The table below gives the band gaps of 8 crystals that contain silicon, as calculated with HSE06@PBE in GPAW. Before these calculations, the structures were relaxed with PBEsol. The column with the mean atomic mass is given by the formula alone and is not a calculated result.

```json
[
  {"crystal": "Hf3Si3N8", "structure": "R3", "mean atomic mass (u)": 52.27, "band gap (eV)": 4.1},
  {"crystal": "SiSn3O8", "structure": "C2/m", "mean atomic mass (u)": 42.68, "band gap (eV)": 3.1},
  {"crystal": "SiGeSn2O8", "structure": "P3m1", "mean atomic mass (u)": 38.84, "band gap (eV)": 3.7},
  {"crystal": "HfSi2GeO8", "structure": "Pm", "mean atomic mass (u)": 36.27, "band gap (eV)": 3.9},
  {"crystal": "Si7Ge", "structure": "Pmm2", "mean atomic mass (u)": 33.65, "band gap (eV)": 1.1},
  {"crystal": "CaSi2", "structure": "Pnma", "mean atomic mass (u)": 32.08, "band gap (eV)": 0.5},
  {"crystal": "Li2CdSiO4", "structure": "C2/m", "mean atomic mass (u)": 27.30, "band gap (eV)": 4.0},
  {"crystal": "Ca2SiO4", "structure": "P6_3mc", "mean atomic mass (u)": 24.61, "band gap (eV)": 4.9}
]
```

No clear relation between the mean atomic mass and the band gap can be seen in this table.